Covered here: 11 point defects in crystals that contain selenium, each with its defect formation energy and gap between filled and empty levels as calculated by PBEsol in Quantum ESPRESSO 7.5.

```
crystal      crystal structure                                                                         defect  defect formation energy (eV)  gap between filled and empty levels (eV)
HgSe               zinc blende                                            Hg-on-Se antisite, cell of 32 atoms                         1.486                                      0.00
NaLiAl2Se4              C222_1                                                   Na vacancy, cell of 31 atoms                         2.999                                      0.00
Hg2TeSe                   P3m1                    Se-on-Hg antisite (next to 1 Se and 3 Te), cell of 36 atoms                         1.345                                      0.00
Sn2TeSe                   R-3m                                              Sn interstitial, cell of 29 atoms                         2.395                                      0.00
Cd3Hg3Se4S2               P3m1                                     Hg vacancy (site 2 of 3), cell of 35 atoms                         2.085                                      0.00
Hg2SeS                    P3m1                            Hg vacancy (next to 1 S and 3 Se), cell of 35 atoms                         1.915                                      0.00
Li2Sb2Se3S                  Cm                                             Li-on-S antisite, cell of 32 atoms                         1.113                                      0.00
SnPb2Se3                 P-3m1                                                   Sn vacancy, cell of 23 atoms                         1.549                                      0.00
Pb4TeSe2S                 Pmm2                                             Te-on-S antisite, cell of 32 atoms                         0.253                                      0.04
CdPbSeS                    R3m                                               O interstitial, cell of 29 atoms                        -0.724                                      0.66
Zn2TeSe                    R3m  Te-on-Se antisite, +0.5% biaxial strain in the (0001) plane, cell of 28 atoms                         0.444                                      0.66
```

Across the table, defect formation energy mostly falls as gap between filled and empty levels increases, so a larger gap between filled and empty levels tends to mean a lower defect formation energy. Consider the Te-on-Se antisite in Zn2TeSe and the Te-on-S antisite in Pb4TeSe2S. Although the gap between filled and empty levels of the Te-on-Se antisite in Zn2TeSe is larger (0.66 eV against 0.04 eV), its defect formation energy is higher: 0.444 eV against 0.253 eV. Among all entries, the Na vacancy in NaLiAl2Se4 shows the highest defect formation energy (2.999 eV) and the O interstitial in CdPbSeS the lowest (-0.724 eV). Averaged over the 3 crystals that contain lead, the defect formation energy is 0.359 eV. For the rest, it is 1.723 eV.